### Data on crystals of space group Pm: bulk modulus, band gap and transverse speed of sound

This table gives bulk modulus, band gap and transverse speed of sound for 15 crystals of space group Pm. They were computed in the unnamed plane-wave code at the PBEsol level.

| crystal | bulk modulus (GPa) | band gap (eV) | transverse speed of sound (km/s) |
|---|---|---|---|
| Cs3RbPb4Br12 | 15.3 | 2.73 | 1.175 |
| Ge5SnN8 | 144.0 | 1.53 | 3.463 |
| Al4Ga2Sb3As3 | 60.5 | 0.39 | 2.753 |
| Zr2TiPtSi4 | 153.0 | 0.00 | 2.575 |
| Y3AlN4 | 130.3 | 1.73 | 2.942 |
| ScBr2Cl | 9.4 | 2.28 | 1.439 |
| Ga3AlN4 | 192.1 | 2.36 | 4.487 |
| MgZnCd2S4 | 63.1 | 1.65 | 2.224 |
| Cs2Ag4IBrCl4 | 9.6 | 2.08 | 0.931 |
| Al4SeS3 | 31.1 | 1.66 | 2.457 |
| Ta2VCN2 | 293.3 | 0.00 | 3.694 |
| PdPt3Si4 | 190.0 | 0.00 | 2.594 |
| GaIn3As2P2 | 62.5 | 0.00 | 2.457 |
| GaInAsP | 67.9 | 0.34 | 2.677 |
| Mg4ZnCdO6 | 157.5 | 2.42 | 4.172 |

The transverse speed of sound is highest for Ga3AlN4 (4.487 km/s) and lowest for Cs2Ag4IBrCl4 (0.931 km/s). Across the table, the transverse speed of sound tends to be higher in crystals whose bulk modulus is higher. Compare Zr2TiPtSi4 and Al4Ga2Sb3As3: the bulk modulus is 153.0 GPa for Zr2TiPtSi4 and 60.5 GPa for Al4Ga2Sb3As3, while the transverse speed of sound is 2.575 km/s and 2.753 km/s. So the crystal with the higher bulk modulus here has the lower transverse speed of sound. The bulk modulus hardly differs between Ga3AlN4 (192.1 GPa) and PdPt3Si4 (190.0 GPa), while the transverse speed of sound does: 4.487 km/s against 2.594 km/s.